For 9 indium vacancies, we calculated the defect formation energy and maximum shift of a host atom with SevenNet-l3i5, using SevenNet, and the results are collected in the table below.

```
crystal,crystal structure,defect,defect formation energy (eV),max. shift of a host atom (Å)
MgAlInO4,R3m,"In vacancy, cell of 27 atoms",8.0,0.35
AlIn2N3,P3m1,"In vacancy (site 3 of 4), cell of 35 atoms",6.2,0.26
LiInO,P4/mmm,"In vacancy, cell of 23 atoms",1.4,0.67
GdInN2,R-3m,"In vacancy, cell of 27 atoms",2.9,0.20
In7SbAs6,I-4m2,"In vacancy (site 4 of 4), cell of 27 atoms",1.5,0.40
GaInO3,R-3,"In vacancy, cell of 39 atoms",7.6,0.22
AlIn2P3,P3m1,"In vacancy (site 2 of 2), cell of 23 atoms",3.0,0.27
Ga3InO6,R3,"In vacancy, cell of 39 atoms",7.9,0.28
Sc2AlInO6,R3,"In vacancy, cell of 39 atoms",6.2,0.26
```

Sorting the crystals by maximum shift of a host atom brings no visible order to their defect formation energy. The highest defect formation energy in the table belongs to the In vacancy in MgAlInO4 (8.0 eV), and the lowest belongs to the In vacancy in LiInO (1.4 eV).

All defects considered are neutral, with energies given for atoms exchanged with the pure elements.